Worked example: change in volume per atom, maximum gap near the Fermi level and distance to the site's neighbours of chlorine-doped crystals

The table below lists the change in volume per atom, maximum gap near the Fermi level and distance to the site's neighbours of 19 chlorine-doped crystals. All values were calculated with r2SCAN+D3(BJ)-ATM in the unnamed plane-wave code.

```
crystal,crystal structure,defect,change in volume (%),max. gap near the Fermi level (eV),mean distance to neighbours (Å)
AlN,wurtzite,"Cl-doped, cell of 72 atoms",2.35,4.48,2.3826
ThO2,I4/mmm,"Cl-doped, −2% biaxial strain in the (001) plane, cell of 24 atoms",2.47,4.43,2.5710
SrTiO3,cubic perovskite,"Cl-doped, cell of 40 atoms",3.40,2.18,2.2521
BeTe,zinc blende,"Cl-doped, cell of 54 atoms",-0.59,2.15,2.5244
KNbO3,Amm2,"Cl-doped, cell of 40 atoms",2.83,2.03,2.4907
MgSb2O6,P4_2/mnm,"Cl-doped, cell of 36 atoms",5.07,1.65,2.3730
Zn5Cd2Se2S5,R3m,"Cl-doped, cell of 42 atoms",1.18,1.62,2.6505
SnO2,P4_2/mnm,"Cl-doped, cell of 48 atoms",3.21,1.48,2.4290
ZnO,wurtzite,"Cl-doped, cell of 36 atoms",3.88,1.25,2.3946
ZrHf2S6,P-3m1,"Cl-doped, cell of 36 atoms",-0.15,1.17,2.6763
Cd3SeS2,P3m1,"Cl-doped, cell of 24 atoms",2.38,1.06,2.7658
Mg2ZnCdO4,P4/mmm,"Cl-doped, cell of 32 atoms",5.92,0.92,2.4367
SnSeS,P-3m1,"Cl-doped, −0.8% biaxial strain in the (0001) plane, cell of 24 atoms",0.28,0.81,2.7565
Zn3Cd2Te2S3,R3m,"Cl-doped, cell of 40 atoms",-0.11,0.79,2.6609
GaAgSe2,I-42d,"Cl-doped, cell of 32 atoms",1.25,0.76,2.6845
WMo3SeS7,P3m1,"Cl-doped, cell of 48 atoms",-0.11,0.74,2.5220
Bi2Se3,R-3m,"Cl-doped, cell of 35 atoms",0.74,0.58,3.1627
BiSbTe2Se,P-1,"Cl-doped, cell of 30 atoms",0.04,0.36,2.9574
Ga4SnSb2Te,I-42m,"Cl-doped, cell of 32 atoms",0.34,0.35,2.7761
```

The maximum gap near the Fermi level ranges from 0.35 eV for Cl-doped Ga4SnSb2Te to 4.48 eV for Cl-doped AlN. A larger distance to the site's neighbours mostly goes with a smaller maximum gap near the Fermi level in this table, but not in every case. An exception to this tendency is formed by Cl-doped ThO2 and Cl-doped ZnO. The distance to the site's neighbours of Cl-doped ThO2 is larger (2.5710 Å against 2.3946 Å), yet its maximum gap near the Fermi level (4.43 eV) is larger than that of Cl-doped ZnO (1.25 eV). For the 7 crystals that contain selenium, the maximum gap near the Fermi level averages 0.85 eV. The remaining crystals average 1.91 eV.